### Change in volume per atom and maximum atomic spin moment of point defects in crystals that contain oxygen

We used VASP 6.6.1 with r2SCAN to calculate the change in volume per atom and maximum atomic spin moment of 12 point defects in crystals that contain oxygen, and the table summarizes what came out.

```
crystal    crystal structure                      defect  change in volume (%)  max. spin moment of an atom (μB)
MnRh2O4               spinel  Fe-doped, cell of 28 atoms                 -0.62                              4.38
Ba6Ni5O15                R32  Ag-doped, cell of 26 atoms                  3.80                              1.81
BaCoO3              P6_3/mmc                    16.7% Sr                 -1.48                              0.80
LaTaO4                P2_1/c  Mo-doped, cell of 24 atoms                 -0.38                              0.79
ZnO                   P6_3mc                      25% Cu                 -0.99                              0.62
MgO                rock salt  Ga-doped, cell of 32 atoms                  2.16                              0.40
SrCaO2                  R-3m   P-doped, cell of 28 atoms                  5.33                              0.34
K2MoO4                spinel                       25% V                 -0.76                              0.24
LuYTa2O8                  C2  Hf-doped, cell of 24 atoms                  0.41                              0.23
Na3SbO4                P-43n  Ge-doped, cell of 32 atoms                 -1.48                              0.20
MgSnO3                   R-3                      25% Al                 -3.81                              0.17
KAlSiO4                 P6_3  In-doped, cell of 42 atoms                  4.80                              0.12
```

Within this table, the change in volume per atom and the maximum atomic spin moment show no clear relation to each other. At one end of the range sits Fe-doped MnRh2O4, whose maximum atomic spin moment is 4.38 μB, and at the other end sits In-doped KAlSiO4, with 0.12 μB.